Let's start with the table. It holds the minimum direct gap, electron affinity and surface energy of 8 films that contain indium, all computed with PBEsol in PySCF 2.15.1.

| crystal | crystal structure | film | minimum direct gap (eV) | electron affinity (eV) | surface energy (J/m²) |
|---|---|---|---|---|---|
| InSe(001) | Pnnm | 4.1 Å | 1.3 | 4.16 | 0.14 |
| InAuTe2(11-20) | P3m1 | 4.5 Å | 1.7 | 3.58 | 0.17 |
| AgInTe2(11-20) | P3m1 | 9.1 Å | 0.9 | 4.22 | 0.17 |
| In2SbAs(11-20) | R3m | 4.5 Å | 1.5 | 3.62 | 0.38 |
| InAs(11-20) | wurtzite | 12.9 Å | 0.7 | 4.26 | 0.47 |
| InAlSb2(11-20) | R3m | 9.0 Å | 1.0 | 4.00 | 0.48 |
| Al2InSbAs2(010) | Imm2 | 4.2 Å | 1.0 | 3.69 | 0.53 |
| Al2InAs3(100) | I-4m2 | 8.2 Å | 1.4 | 4.23 | 0.68 |

In this table there is no clear connection between the electron affinity and the surface energy. Averaged over the 3 crystals that contain aluminium, the surface energy is 0.56 J/m². Over the remaining crystals it is 0.27 J/m². Of all the crystals here, Al2InAs3(100) has the highest surface energy, at 0.68 J/m², and InSe(001) has the lowest, at 0.14 J/m². Take AgInTe2(11-20) and Al2InAs3(100), with electron affinity values of 4.22 eV and 4.23 eV. Those are nearly the same, but the surface energy comes out as 0.17 J/m² for AgInTe2(11-20) and 0.68 J/m² for Al2InAs3(100).